Table: work function, density of states near the Fermi level and surface energy for films that contain nitrogen

For 9 films that contain nitrogen I calculated the work function, density of states near the Fermi level and surface energy with PBE, using VASP, and the following table sets out the results.

```
crystal	crystal structure	film	work function (eV)	DOS within 0.2 eV of the Fermi level (states/eV per atom)	surface energy (J/m²)
Zr3CN2(001)	I4/mmm	20.9 Å	2.4	0.26	1.1
Zr2HfCN2(010)	Imm2	6.9 Å	2.6	0.30	1.5
Zr2Hf3N5(100)	C2/m	4.7 Å	3.9	0.32	2.5
Ti5CN4(010)	Immm	6.4 Å	3.1	0.37	1.3
TaRuN(100)	P4/nmm	7.6 Å	4.3	0.51	2.5
ZrTa2N3(10-10)	P-62m	4.6 Å	4.8	0.56	2.9
CaN2(100)	I4/mmm	5.4 Å	2.6	0.63	0.5
TaVN2(11-20)	P-6m2	8.6 Å	4.3	0.65	2.9
ZrHf5N6(10-10)	P-62m	4.7 Å	3.8	0.66	2.5
```

I find the largest work function for ZrTa2N3(10-10), at 4.8 eV, and the smallest for Zr3CN2(001), at 2.4 eV. Broadly, I see work function and surface energy rising and falling together here, in the sense that a larger work function tends to come with a higher surface energy. Not every pair fits. For Ti5CN4(010) and Zr2HfCN2(010) the work function is 3.1 eV and 2.6 eV, the surface energy 1.3 J/m² and 1.5 J/m², so Ti5CN4(010) has the lower surface energy in spite of its larger work function. The 3 crystals that contain tantalum have a mean work function of 4.5 eV, the others one of 3.1 eV.